# Formation energy and density of states near the Fermi level in a set of crystals of three elements

This brief collects calculated values of formation energy and density of states near the Fermi level for 10 crystals of three elements. All calculations were done with PBE in VASP 6.6.1.

| crystal | formation energy (eV/atom) | DOS within 0.2 eV of the Fermi level (states/eV per atom) |
|---|---|---|
| In3B5C (Amm2) | 0.434 | 0.22 |
| AlAgAu (R3m) | −0.150 | 0.29 |
| Fe5Ni4Pt (Pmmm) | −0.086 | 0.63 |
| InCuAu (P3m1) | 0.010 | 0.34 |
| LiSc2Pt (Heusler) | −0.729 | 0.75 |
| SiGe3Sn2 (P3m1) | 0.089 | 0.07 |
| MgCu3O4 (Cm) | −0.954 | 1.01 |
| Li2BC2 (I4/mmm) | 0.683 | 0.29 |
| NiPdB (Pmn2_1) | −0.164 | 0.34 |
| Mn2NCl (R-3m) | −0.200 | 0.59 |

The highest density of states near the Fermi level in the table belongs to MgCu3O4, at 1.01 states/eV per atom, and the lowest to SiGe3Sn2, at 0.07 states/eV per atom. Crystals with a higher formation energy tend to have a lower density of states near the Fermi level. Compare Fe5Ni4Pt with NiPdB: the formation energy is −0.086 eV/atom for Fe5Ni4Pt and −0.164 eV/atom for NiPdB, so Fe5Ni4Pt has the higher formation energy. Its density of states near the Fermi level, however, is higher, 0.63 states/eV per atom against 0.34 states/eV per atom.